Listed below are the densities of states near the Fermi level of 6 crystals that contain carbon, as calculated with PBE in GPAW 26.7.0. The geometries come from an earlier relaxation with PBEsol. The column for mean atomic mass comes straight from the formula of each crystal, not from the calculations.

| crystal | mean atomic mass (u) | DOS within 0.2 eV of the Fermi level (states/eV per atom) |
|---|---|---|
| VMoC (I-4m2) | 53 | 0.716 |
| Mn6GeSnC2 (P4/mmm) | 54 | 0.702 |
| Ta2Mo3C5 (P-6m2) | 71 | 0.419 |
| TaSiC2 (R3m) | 58 | 0.387 |
| HfNb2CN2 (P-3m1) | 67 | 0.378 |
| GeSn4C (Imm2) | 93 | 0.276 |

Of all entries, VMoC has the highest density of states near the Fermi level (0.716 states/eV per atom) and GeSn4C the lowest (0.276 states/eV per atom). On the whole, density of states near the Fermi level and mean atomic mass move in opposite directions: where the density of states near the Fermi level is higher, the mean atomic mass tends to be lower. For Ta2Mo3C5 and TaSiC2 the tendency is reversed: density of states near the Fermi level 0.419 states/eV per atom against 0.387 states/eV per atom, mean atomic mass 71 u against 58 u, so Ta2Mo3C5 has the higher density of states near the Fermi level but the higher mean atomic mass.